# Calculated lattice parameter b and lattice parameter a of crystals of space group P2_1 that contain germanium

The table lists the lattice parameter b and lattice parameter a of 9 crystals of space group P2_1 that contain germanium, which we calculate with PET-OMat-S in UPET.

\begin{tabular}{lrr}
\hline
crystal & b (Å) & a (Å) \\
\hline
Mn2SiGe & 4.6438 & 4.6459 \\
CrCoGe2 & 4.6754 & 4.7464 \\
PdRuSiGe & 4.7859 & 4.8723 \\
NiRuGe2 & 4.7956 & 4.7802 \\
Ir2SiGe & 4.8438 & 4.8642 \\
Re2SiGe & 4.8732 & 4.8735 \\
IrRuSiGe & 4.9041 & 4.8065 \\
PdRuGe2 & 4.9168 & 4.9452 \\
SiGe5 & 5.9587 & 5.9733 \\
\hline
\end{tabular}

The lattice parameter b tends to rise with the lattice parameter a: where the lattice parameter a is larger, the lattice parameter b is mostly larger too. PdRuSiGe and IrRuSiGe go against this tendency. The lattice parameter a of PdRuSiGe is larger (4.8723 Å against 4.8065 Å), yet its lattice parameter b is smaller (4.7859 Å against 4.9041 Å). SiGe5 has the largest lattice parameter b in the table, 5.9587 Å, and Mn2SiGe has the smallest lattice parameter b, 4.6438 Å.